Results for crystals that contain selenium, minimum optical phonon frequencies

This log entry collects the minimum optical phonon frequencies of 6 crystals that contain selenium, calculated at the PBE+rVV10L level in VASP 6.6.1. Unlike the other columns, the mean atomic mass was not obtained from the calculations. It follows from the formula.

```
crystal,structure,min. optical phonon at Γ (cm⁻¹),mean atomic mass (u)
FeSeS,Pmn2_1,160,56
ZrSe2,CdI2 type,95,83
Zn2TeSe,P3m1,41,84
SnSe2,CdI2 type,116,92
HfSe2,CdI2 type,92,112
SnPb3Se4,Pm-3m,-39,132
```

FeSeS has the highest minimum optical phonon frequency of the set, 160 cm⁻¹, while the lowest minimum optical phonon frequency is that of SnPb3Se4, −39 cm⁻¹. As a rule, though with exceptions, the mean atomic mass is lower in crystals whose minimum optical phonon frequency is higher. Compared with ZrSe2, SnSe2 has a higher minimum optical phonon frequency, 116 cm⁻¹ against 95 cm⁻¹, and nevertheless a higher mean atomic mass, 92 u against 83 u. Imaginary frequencies are written as negative numbers in the phonon table. Any one of them shows that the structure is unstable in this form.